## A survey of density of states near the Fermi level and work function in films with (110) faces

Calculations with PBEsol in SIESTA supplied the density of states near the Fermi level and work function for the 10 films with (110) faces listed here. The crystal structures used here had previously been relaxed with r2SCAN.

| crystal | crystal structure | film | DOS within 0.2 eV of the Fermi level (states/eV per atom) | work function (eV) |
|---|---|---|---|---|
| PdPt2(110) | I4/mmm | 9.8 Å | 1.8 | 5.52 |
| Ta5CoMo4(110) | P4/mmm | 6.8 Å | 1.1 | 4.48 |
| SrSi2(110) | I4_1/amd | 7.8 Å | 0.5 | 3.04 |
| NiCu2Ag(110) | P4mm | 5.7 Å | 0.8 | 4.66 |
| TiAlCoRu(110) | F-43m | 6.3 Å | 0.8 | 4.33 |
| Cr2In(110) | I4/mmm | 6.4 Å | 1.1 | 4.48 |
| YAg(110) | CsCl type | 10.1 Å | 0.8 | 2.83 |
| LaC2(110) | I4/mmm | 5.5 Å | 0.3 | 2.16 |
| TiAlNi2(110) | Heusler | 6.2 Å | 0.6 | 3.95 |
| MgSc(110) | CsCl type | 12.6 Å | 1.4 | 3.22 |

- As a rule, though not without exceptions, the work function rises with the density of states near the Fermi level.
- The tendency does not hold everywhere. For MgSc(110), the density of states near the Fermi level is 1.4 states/eV per atom, above the 0.8 states/eV per atom of NiCu2Ag(110), but the work function of MgSc(110), 3.22 eV, is smaller than that of NiCu2Ag(110), 4.66 eV.
- Among these crystals, PdPt2(110) has the highest density of states near the Fermi level, at 1.8 states/eV per atom, and LaC2(110) the lowest, at 0.3 states/eV per atom.